Consider the following 14 crystals of space group P3m1 that contain iridium. Their lattice parameter a and density of states near the Fermi level were calculated using SIESTA 5.4.2 at the PBE level, and the results are given in the table.

```
crystal      a (Å)  DOS within 0.2 eV of the Fermi level (states/eV per atom)
FeNi2Ir3      2.68                                                       1.53
CuPtIr        2.73                                                       1.35
Ni2CuIr3      2.68                                                       1.34
Ni2AgIr3      2.72                                                       1.30
CuAgPtIr      2.75                                                       1.17
Ir3Mo7        2.78                                                       0.95
Ir3Ru7        2.73                                                       0.85
CuAgIrRu      2.74                                                       0.81
AgIrRuMo      2.77                                                       0.80
Cu2AgIr       2.71                                                       0.67
Al4Ni3Cu2Ir   4.05                                                       0.53
NiIr2Mo2Si4   3.92                                                       0.49
Ni2PtIrSi2    3.97                                                       0.44
Al3CuIr       4.23                                                       0.20
```

As a general tendency, where the density of states near the Fermi level is higher, the lattice parameter a is smaller. Compare CuAgPtIr with Cu2AgIr: CuAgPtIr has the higher density of states near the Fermi level, 1.17 states/eV per atom as against 0.67 states/eV per atom, and yet its lattice parameter a (2.75 Å) is larger than that of Cu2AgIr (2.71 Å). Averaged over the 5 crystals that contain silver, the lattice parameter a comes to 2.74 Å, compared with 3.31 Å for the rest.